Below are the bulk modulus and shear modulus of 15 crystals that contain titanium. The calculations used PET-OMAD-S as implemented in UPET.

| crystal | structure | bulk modulus (GPa) | shear modulus (GPa) |
|---|---|---|---|
| Zr2Ti2SiGe | C2/m | 118.8 | 65 |
| ZrTiNi2Sn2 | P-4m2 | 120.7 | 69 |
| TiVGe4 | F222 | 127.5 | 92 |
| ZrHfTi2Si4 | Pm | 142.9 | 92 |
| TiCd2SnO6 | R3 | 148.0 | 43 |
| TiNb2Si6 | C222 | 152.7 | 112 |
| TiTa2W | C2/c | 178.2 | 30 |
| Ti2TaRu3 | P4/mmm | 219.2 | 90 |
| ZrTiN2 | P-6m2 | 232.7 | 141 |
| Hf4Ti2C3N3 | Pm | 240.5 | 170 |
| TiPtMo6 | Pm-3 | 244.3 | 105 |
| TiRu2Mo | P4/mmm | 249.9 | 104 |
| TiTaVC3 | I4mm | 278.9 | 175 |
| TiNb2N3 | P-6m2 | 282.4 | 174 |
| TiTa5C6 | P-3m1 | 292.6 | 161 |

TiTa5C6 has the highest bulk modulus in the table, 292.6 GPa, and Zr2Ti2SiGe has the lowest bulk modulus, 118.8 GPa. Crystals with a higher bulk modulus mostly have a higher shear modulus as well. The tendency does not hold for TiTa2W and TiVGe4. Although TiTa2W has a higher bulk modulus (178.2 GPa against 127.5 GPa), its shear modulus of 30 GPa is lower than the 92 GPa of TiVGe4. Also compare TiRu2Mo with ZrTiN2. Although the bulk modulus of TiRu2Mo is higher (249.9 GPa versus 232.7 GPa), its shear modulus is lower (104 GPa versus 141 GPa). The 3 crystals that contain carbon have a mean bulk modulus of 270.7 GPa, the others a mean of 184.8 GPa.